# Table of band gap and maximum instantaneous d-shell moment for crystals of space group I4/mmm that contain oxygen

The table below gives the band gap and maximum instantaneous d-shell moment of 9 crystals of space group I4/mmm that contain oxygen, as calculated with PBEsol+DMFT in w2dynamics 1.1.5 on the bands of Quantum ESPRESSO 7.5. All structures used here were first relaxed with PBEsol. The DMFT results are for the paramagnetic state at 600 K.

```
crystal	band gap (eV)	max. instantaneous moment of a d shell (μB)
FeO	2.55	3.9
Sr2Fe2Se2OF2	2.31	3.8
Ba2CoAg2Se2O2	1.01	2.7
Ba2CoCu2Se2O2	0.34	2.7
Nd2NiO4	1.74	1.9
Lu2CuO4	0.00	0.8
Y2CuO4	0.00	0.8
Gd2CuO4	0.00	0.8
Nd2CuO4	0.00	0.8
```

Taking separately the 5 crystals that contain copper, one obtains a mean band gap of 0.07 eV. The remaining crystals give 1.90 eV. As a rule, the band gap and the maximum instantaneous d-shell moment rise together in this table, although individual crystals may depart from this. The tendency does not hold for Nd2NiO4 and Ba2CoCu2Se2O2. With a band gap of 1.74 eV, Nd2NiO4 lies above Ba2CoCu2Se2O2 at 0.34 eV, yet the maximum instantaneous d-shell moment of Nd2NiO4 is smaller, with 1.9 μB against 2.7 μB. It should be borne in mind that such calculations do not establish whether all these crystals can be made. Some of them are purely hypothetical.